For 15 films that contain silicon, the band gap and ionisation energy given below were calculated with r2SCAN using VASP. The structures used here had first been relaxed with LDA.

```json
[
  {"crystal": "NaAlSi(100)", "crystal structure": "P4/nmm", "film": "4.1 Å", "band gap (eV)": 0.6, "ionisation energy (eV)": 3.26},
  {"crystal": "SiSn(100)", "crystal structure": "Pmma", "film": "16.6 Å, H-capped", "band gap (eV)": 0.8, "ionisation energy (eV)": 4.51},
  {"crystal": "Si3Ge(100)", "crystal structure": "C2/m", "film": "18.9 Å, H-capped", "band gap (eV)": 1.0, "ionisation energy (eV)": 4.76},
  {"crystal": "Si6SbN5O3(110)", "crystal structure": "–", "film": "14 Å, Sb at the surface", "band gap (eV)": 0.8, "ionisation energy (eV)": 5.17},
  {"crystal": "SiC(110)", "crystal structure": "zinc blende", "film": "9.2 Å, H-capped", "band gap (eV)": 2.4, "ionisation energy (eV)": 5.31},
  {"crystal": "Si15Sb2N18(0001)", "crystal structure": "–", "film": "7 Å, Sb at the surface", "band gap (eV)": 1.8, "ionisation energy (eV)": 5.43},
  {"crystal": "LiSi2N3(110)", "crystal structure": "Cmc2_1", "film": "13.7 Å", "band gap (eV)": 4.2, "ionisation energy (eV)": 5.77},
  {"crystal": "Si3N4(0001)", "crystal structure": "P6_3/m", "film": "4.3 Å", "band gap (eV)": 1.6, "ionisation energy (eV)": 5.96},
  {"crystal": "Si2GeN4(010)", "crystal structure": "P2_1/m", "film": "7.4 Å", "band gap (eV)": 1.3, "ionisation energy (eV)": 6.02},
  {"crystal": "Si5Se2O8(001)", "crystal structure": "–", "film": "9 Å, Se at the surface", "band gap (eV)": 2.8, "ionisation energy (eV)": 6.79},
  {"crystal": "Si2N2O(110)", "crystal structure": "–", "film": "14 Å, N at the surface", "band gap (eV)": 4.3, "ionisation energy (eV)": 6.94},
  {"crystal": "MgSiO3(001)", "crystal structure": "Pnma", "film": "9.5 Å", "band gap (eV)": 4.3, "ionisation energy (eV)": 7.00},
  {"crystal": "SiGeO4(100)", "crystal structure": "Pmn2_1", "film": "8.3 Å", "band gap (eV)": 1.9, "ionisation energy (eV)": 7.15},
  {"crystal": "HfSiO4(010)", "crystal structure": "Cmmm", "film": "12.9 Å", "band gap (eV)": 2.2, "ionisation energy (eV)": 7.54},
  {"crystal": "SiO2(001)", "crystal structure": "P4_12_12", "film": "10.3 Å", "band gap (eV)": 4.4, "ionisation energy (eV)": 8.23}
]
```

Comparing any two crystals, the one with the larger band gap usually has the higher ionisation energy too. The tendency does not hold for SiC(110) and Si2GeN4(010). Although SiC(110) has the larger band gap, 2.4 eV compared with 1.3 eV, its ionisation energy of 5.31 eV is lower than the 6.02 eV of Si2GeN4(010). Of all entries, SiO2(001) has the largest band gap (4.4 eV) and NaAlSi(100) has the smallest (0.6 eV).